# Results for arsenic-doped crystals that contain germanium: substitution energy, change in volume per atom and density of states near the Fermi level

Below are the substitution energy, change in volume per atom and density of states near the Fermi level of 19 arsenic-doped crystals that contain germanium. All values come from r2SCAN calculations run in the unnamed code.

```
crystal      crystal structure                      defect  substitution energy (eV)  change in volume (%)  DOS within 0.4 eV of the Fermi level (states/eV per atom)
Si6GeC5                     Cm  As-doped, cell of 36 atoms                      1.63                   4.3                                                      0.135
Cu2GeS3                   Imm2  As-doped, cell of 30 atoms                      1.36                   1.0                                                      0.196
Cu2GeSe3                  Imm2  As-doped, cell of 30 atoms                      0.86                  -0.2                                                      0.228
Si9GeC4                     Cm  As-doped, cell of 28 atoms                      0.79                   0.4                                                      0.129
NiPdSiGe                Pmn2_1  As-doped, cell of 32 atoms                      0.61                   1.0                                                      0.310
RhGe                     P2_13  As-doped, cell of 32 atoms                      0.45                   1.4                                                      0.253
Ni2Pd2SiGe3                 Pm  As-doped, cell of 32 atoms                      0.40                   0.9                                                      0.337
NiPdGe                  P4/nmm  As-doped, cell of 24 atoms                      0.40                   0.5                                                      0.308
Ge                         R-3  As-doped, cell of 32 atoms                      0.26                   0.8                                                      0.164
SiGeSn2                   P3m1  As-doped, cell of 32 atoms                      0.04                   0.9                                                      0.181
Si2GeC                    P3m1  As-doped, cell of 36 atoms                      0.04                   0.2                                                      0.178
FeGe2                   I4/mcm  As-doped, cell of 24 atoms                      0.00                   0.4                                                      0.413
MnGaGe                  P4/nmm  As-doped, cell of 24 atoms                     -0.17                   0.0                                                      0.440
IrGe4                   P3_121  As-doped, cell of 30 atoms                     -0.21                   0.0                                                      0.190
Ta2W2Si7Ge                  Cm  As-doped, cell of 48 atoms                     -0.24                   0.0                                                      0.219
BaIrGe                  P4/nmm  As-doped, cell of 48 atoms                     -0.43                  -0.4                                                      0.524
ZrTiSi2Ge2                  C2  As-doped, cell of 36 atoms                     -0.45                   0.4                                                      0.313
Hf2Ge                   I4/mcm  As-doped, cell of 24 atoms                     -0.59                  -0.2                                                      0.373
Sr2Ni2SiGe                Pmm2  As-doped, cell of 24 atoms                     -1.22                  -0.5                                                      0.749
```

Crystals with a larger change in volume per atom tend to have a higher substitution energy as well, though not without exception. The tendency does not hold for As-doped SiGeSn2 and As-doped Cu2GeSe3. Although As-doped SiGeSn2 has a larger change in volume per atom (0.9 % against -0.2 %), its substitution energy is lower (0.04 eV against 0.86 eV). As-doped ZrTiSi2Ge2 and As-doped MnGaGe also run against the tendency. The change in volume per atom of As-doped ZrTiSi2Ge2 is larger, at 0.4 % compared with 0.0 %, but its substitution energy, -0.45 eV, is lower than that of As-doped MnGaGe (-0.17 eV). A mean change in volume per atom of 1.6 % is found for the 3 crystals that contain carbon. The other crystals average 0.4 %. The change in volume per atom ranges from -0.5 % for As-doped Sr2Ni2SiGe to 4.3 % for As-doped Si6GeC5. Defect energies are given for neutral defects, with atoms exchanged with the pure elements.